# Ionisation energy and electron affinity: films with (100) faces

Each of the 9 films with (100) faces in this table has its ionisation energy and electron affinity given, calculated with WC in GPAW. Structure relaxation was done separately, with PBEsol.

| crystal | crystal structure | film | ionisation energy (eV) | electron affinity (eV) |
|---|---|---|---|---|
| Na3Li2Zn5Sb5(100) | – | 11 Å, Li at the surface | 4.136 | 4.06 |
| AlIn2Sb3(100) | I-4m2 | 6.8 Å | 4.562 | 4.52 |
| SiSn(100) | Ama2 | 4.2 Å, H-capped | 4.932 | 3.00 |
| Bi2Se3(100) | Pnma | 17.5 Å | 5.274 | 4.34 |
| HfO2(100) | – | 7 Å, O at the surface | 5.812 | 2.08 |
| Al2GaP3(100) | Imm2 | 3.9 Å | 5.911 | 3.81 |
| Ga2O3(100) | C2/m | 17.9 Å | 7.244 | 5.14 |
| GaPO4(100) | I-4 | 7.4 Å | 8.586 | 5.36 |
| SiO2(100) | rutile | 4.2 Å | 8.759 | 4.03 |

The ionisation energy ranges from 4.136 eV for Na3Li2Zn5Sb5(100) up to 8.759 eV for SiO2(100). No clear link between the ionisation energy and the electron affinity shows up in these rows.

Of the crystals here, 4 contain oxygen. The ionisation energy averages 7.600 eV among them and 4.963 eV among the rest. HfO2(100) (ionisation energy 5.812 eV) and Al2GaP3(100) (ionisation energy 5.911 eV) are nearly level in ionisation energy. In electron affinity they differ clearly, 2.08 eV against 3.81 eV.